Below are 6 crystals of space group C222_1 that contain oxygen with their lattice parameter b and lattice parameter a. All values are calculated: PET-MAD-S 1.6, run in UPET.

```
crystal   b (Å)  a (Å)
Y3TaO7   10.510  7.488
GeO2      9.057  5.012
SiO2      8.799  4.926
SnSiO4    7.250  7.198
SiGeO4    7.045  7.040
GaPO4     6.979  6.916
```

The lattice parameter b and the lattice parameter a show no clear connection here. Y3TaO7 has the largest lattice parameter a in the table, 7.488 Å. SiO2 has the smallest, 4.926 Å.